**Calculated density and formation energy of crystals of three elements**

We report calculated density and formation energy for 12 crystals of three elements. Calculations used PW91 in SIESTA 5.4.2.

```
crystal           structure  density (g/cm³)  formation energy (eV/atom)
Mg3CdO4                  Cm            3.835                       −2.27
CsPbCl3    cubic perovskite            3.954                       −1.74
AlIn4P5                 I-4            4.165                       −0.33
TiZnO3                 C2/m            4.601                       −2.44
Zn4HgS5                 R3m            4.774                       −0.72
YSc2N3                P-3m1            4.859                       −2.09
NbAlC2                 R-3m            5.609                       −0.13
Co2PtSi6               Immm            6.269                       −0.40
Cd2SeS                 R-3m            6.278                       −0.56
Nb2AlCo               F-43m            7.231                        0.02
Cu3Pd3Sn2              R-3m            9.944                       −0.22
Ni3PtPb4                R3m           12.540                        0.28
```

The formation energy ranges from −2.44 eV/atom for TiZnO3 to 0.28 eV/atom for Ni3PtPb4. Crystals with a higher density tend to have a higher formation energy.

YSc2N3 deviates from this trend: its density (4.859 g/cm³) exceeds that of AlIn4P5 (4.165 g/cm³), yet its formation energy (−2.09 eV/atom) is lower than that of AlIn4P5 (−0.33 eV/atom). Density is almost the same for Zn4HgS5 and YSc2N3 (4.774 g/cm³, 4.859 g/cm³), whereas their formation energy values are −0.72 eV/atom and −2.09 eV/atom. Averaged over the 3 crystals that contain aluminium, the formation energy is −0.15 eV/atom. The other crystals average −1.13 eV/atom.